Computed estimated Vickers hardness, maximum zone-centre phonon frequency without LO shift and elastic constant C44 for crystals that contain arsenic

Using PET-OMat-S in UPET, we calculated the estimated Vickers hardness, maximum zone-centre phonon frequency without LO shift and elastic constant C44 of 9 crystals that contain arsenic, and the results are collected in the table below.

\begin{tabular}{lrrrr}
\hline
crystal & structure & estimated Vickers hardness (GPa) & max. phonon at Γ, no LO shift (cm⁻¹) & C44 (GPa) \\
\hline
GaIn2As3 & P3m1 & 4.1 & 233 & 24.5 \\
Ga3In4As7 & R3m & 4.2 & 245 & 24.9 \\
AlGa4Sb3As2 & R3m & 4.6 & 321 & 27.1 \\
Ga5SbAs3P & R3m & 5.6 & 337 & 33.2 \\
AlAs & zinc blende & 6.0 & 347 & 51.3 \\
Al4Ga4Sb5As3 & P3m1 & 4.6 & 348 & 25.5 \\
Ga5AsN4 & R3m & 9.5 & 645 & 56.2 \\
Al3Ga3As2PN3 & P31m & 6.9 & 646 & 40.8 \\
BAs & zinc blende & 18.0 & 686 & 136.4 \\
\hline
\end{tabular}

A higher estimated Vickers hardness tends to go with a higher elastic constant C44 in this table. The comparison of Al3Ga3As2PN3 with AlAs goes against the trend. With 6.9 GPa to 6.0 GPa, Al3Ga3As2PN3 has the higher estimated Vickers hardness, but with 40.8 GPa to 51.3 GPa, its elastic constant C44 is the lower of the two. For elastic constant C44, BAs sits at the upper end of the table with 136.4 GPa and GaIn2As3 at the lower end with 24.5 GPa. Calculations of this type do not settle whether every crystal listed here can be made, and some of them are purely hypothetical.